**Surface energy and work function in a set of films with (10-10) faces that contain aluminium**

We consider 9 films with (10-10) faces that contain aluminium. Their surface energy and work function were calculated with VASP 6.6.1 at the PBE level and are listed below.

| crystal | crystal structure | film | surface energy (J/m²) | work function (eV) |
|---|---|---|---|---|
| Al3Pt2(10-10) | P-3m1 | 7.3 Å | 1.802 | 4.598 |
| NbAl2Ru3(10-10) | P-3m1 | 11.3 Å | 2.506 | 4.363 |
| AlCo(10-10) | R-3m | 5.5 Å | 1.698 | 4.219 |
| Al2Cu(10-10) | CdI2 type | 10.0 Å | 1.065 | 4.179 |
| Al5W(10-10) | P6_322 | 8.5 Å | 2.014 | 4.177 |
| MgAlAu2(10-10) | P6_3/mmc | 3.8 Å | 1.164 | 4.164 |
| NbAl5(10-10) | P6_322 | 4.3 Å | 1.693 | 4.146 |
| Al(10-10) | P6_3/mmc | 9.9 Å | 0.862 | 4.079 |
| MgAl(10-10) | R-3m | 9.6 Å | 0.713 | 3.689 |

A tendency can be seen in the table: a higher surface energy mostly comes with a larger work function. Compare Al5W(10-10) with AlCo(10-10). The surface energy is higher for Al5W(10-10) (2.014 J/m², against 1.698 J/m²), while the work function of Al5W(10-10) is smaller (4.177 eV, against 4.219 eV).